Computed electron affinity, band gap and ionisation energy of films with (110) faces

The following 6 films with (110) faces were calculated with HSE06@PBE in GPAW. The table gives their electron affinity, band gap and ionisation energy. The crystal structures were relaxed with LDA before these calculations.

| crystal | crystal structure | film | electron affinity (eV) | band gap (eV) | ionisation energy (eV) |
|---|---|---|---|---|---|
| MgO(110) | – | 8 Å, Mg at the surface | 2.29 | 4.490 | 6.78 |
| ZrSnS4(110) | Imma | 7.6 Å | 4.80 | 1.902 | 6.70 |
| AlAgTe2(110) | I-42d | 13.2 Å | 3.69 | 2.113 | 5.80 |
| K2Se3(110) | Cmc2_1 | 12.0 Å | 3.06 | 1.730 | 4.79 |
| PbSe(110) | rock salt | 17.4 Å | 3.80 | 0.965 | 4.76 |
| CsKO(110) | half-Heusler | 7.0 Å | 1.20 | 2.195 | 3.40 |

Across the table, MgO(110) is at the top end of the band gap range with 4.490 eV, and PbSe(110) is at the bottom end with 0.965 eV. Ranked by band gap, the crystals largely fall in the reverse order in electron affinity, but the match is not exact. Compare MgO(110) and CsKO(110): the band gap is 4.490 eV for MgO(110) and 2.195 eV for CsKO(110), so MgO(110) has the larger band gap. Its electron affinity is nevertheless larger, at 2.29 eV against 1.20 eV.